For 7 crystals of space group C2/m, the maximum zone-centre phonon frequency without LO shift and minimum optical phonon frequency were calculated with MACE-MPA-0 in MACE 0.3.16. The values are given below. The column of mean atomic mass was obtained from the formula alone.

| crystal | max. phonon at Γ, no LO shift (cm⁻¹) | min. optical phonon at Γ (cm⁻¹) | mean atomic mass (u) |
|---|---|---|---|
| SrRuO3 | 638.9 | -143.45 | 47.34 |
| CuAu2Pt3 | 185.8 | 57.34 | 173.79 |
| InCo2Sb | 225.6 | 67.58 | 88.61 |
| MgTa2O6 | 847.4 | -96.54 | 53.58 |
| Pt5Si3Ge2 | 357.7 | -40.78 | 120.49 |
| Sr2SO5 | 1080.1 | -68.72 | 35.91 |
| ScIn2BN4 | 644.4 | -693.26 | 42.68 |

Crystals with a higher minimum optical phonon frequency mostly have a higher mean atomic mass as well. Sr2SO5 and SrRuO3 run against this. Sr2SO5 has the higher minimum optical phonon frequency (-68.72 cm⁻¹ against -143.45 cm⁻¹), but its mean atomic mass, 35.91 u, is lower than the 47.34 u of SrRuO3. The minimum optical phonon frequency ranges from -693.26 cm⁻¹ for ScIn2BN4 to 67.58 cm⁻¹ for InCo2Sb.

Negative entries in the table of phonon frequencies denote imaginary frequencies. Where they occur, the structure is not stable in this form.